The table below gives the lattice parameter b and mean nearest-neighbour distance of 13 crystals of space group Ibam, calculated with PET-MAD-S 1.6 in UPET.

```
crystal       b (Å)  mean nearest-neighbour distance (Å)
Na2CdAu4S4   9.9768                                 2.47
K2CdAu4S4   10.6149                                 2.52
Na2SnAs2    11.2542                                 2.74
Cs2CdAu4S4  11.3322                                 2.57
Ca2ZnBi2    13.2708                                 2.93
K2SnAs2     13.5115                                 2.94
Ba2SI2      13.5146                                 3.20
La2NCl3     13.8179                                 2.65
Sr2ZnBi2    13.8433                                 3.00
Rb2SnAs2    14.1000                                 3.01
Ba2I2O      14.1091                                 2.96
Ba2ZnSb2    14.2126                                 3.01
Cs2SnAs2    14.9183                                 3.11
```

The values of lattice parameter b span the interval between Na2CdAu4S4, with 9.9768 Å, and Cs2SnAs2, with 14.9183 Å. On the whole, a larger lattice parameter b goes with a larger mean nearest-neighbour distance. One departure from the tendency involves Ba2I2O and Ba2SI2. Although Ba2I2O has the larger lattice parameter b of the two, at 14.1091 Å against 13.5146 Å, its mean nearest-neighbour distance of 2.96 Å is smaller than the 3.20 Å of Ba2SI2. The lattice parameter b grows with every step down the group, as the series Na2SnAs2 11.2542 Å, K2SnAs2 13.5115 Å, Rb2SnAs2 14.1000 Å, Cs2SnAs2 14.9183 Å shows. For the 3 crystals that contain cadmium, the lattice parameter b averages 10.6413 Å. The remaining entries average 13.6552 Å.

Whether every crystal listed here can actually be made is not established by these calculations. Some are known only on paper.